Worked example with films with (11-20) faces that contain arsenic: electron affinity and minimum direct gap

The table below lists the electron affinity and minimum direct gap of 19 films with (11-20) faces that contain arsenic, all calculated with r2SCAN in GPAW. For the geometry, the structures were taken as relaxed earlier with PBE.

| crystal | crystal structure | film | electron affinity (eV) | minimum direct gap (eV) |
|---|---|---|---|---|
| BeGeAsP(11-20) | R3m | 9.5 Å | 5.01 | 0.24 |
| Cd2Si2BiAs3(11-20) | – | 8 Å, Bi at the surface | 4.22 | 0.57 |
| CdSiAs2(11-20) | – | 8 Å, As at the surface | 4.57 | 0.69 |
| GaAlAs2(11-20) | R3m | 6.1 Å | 4.86 | 0.76 |
| GaInAsN(11-20) | P3m1 | 7.6 Å | 4.55 | 0.77 |
| AlGaAsN(11-20) | P3m1 | 5.4 Å | 4.58 | 1.08 |
| InBBiAs(11-20) | R3m | 4.1 Å | 3.97 | 1.24 |
| Al2BiAs(11-20) | R3m | 8.6 Å | 3.93 | 1.43 |
| Li2Zn2AsP(11-20) | R3m | 6.2 Å | 3.38 | 1.45 |
| GaAs(11-20) | wurtzite | 10.1 Å | 3.90 | 1.49 |
| GaInAs2(11-20) | P3m1 | 6.3 Å | 4.35 | 1.54 |
| GaInAsP(11-20) | R3m | 8.3 Å | 3.84 | 1.55 |
| AlInAsP(11-20) | R3m | 12.4 Å | 4.00 | 1.56 |
| LiGaAsI(11-20) | R3m | 8.3 Å | 3.64 | 1.65 |
| In2SbAs(11-20) | R3m | 4.5 Å | 3.67 | 1.76 |
| Al2GaAsP2(11-20) | P3m1 | 7.9 Å | 4.17 | 1.78 |
| AlGa2As2P(11-20) | P3m1 | 8.0 Å | 4.03 | 1.81 |
| GaIn2As2P(11-20) | P3m1 | 4.2 Å | 3.55 | 2.10 |
| Cd2AsCl(11-20) | P3m1 | 4.5 Å | 3.63 | 2.37 |

Next, compare minimum direct gap and electron affinity. In this table, a larger minimum direct gap usually goes along with a smaller electron affinity. Exceptions do occur, such as AlGa2As2P(11-20) compared with Li2Zn2AsP(11-20). With 1.81 eV against 1.45 eV, AlGa2As2P(11-20) has the larger minimum direct gap, but its electron affinity (4.03 eV) is larger than that of Li2Zn2AsP(11-20) (3.38 eV). Likewise, comparing Al2GaAsP2(11-20) and GaAs(11-20) shows that the tendency does not always hold. The minimum direct gap is larger for Al2GaAsP2(11-20) (1.78 eV) than for GaAs(11-20) (1.49 eV), but the electron affinity is larger for Al2GaAsP2(11-20) (4.17 eV) than for GaAs(11-20) (3.90 eV). Among these crystals, BeGeAsP(11-20) has the largest electron affinity (5.01 eV). The smallest value, 3.38 eV, is found for Li2Zn2AsP(11-20).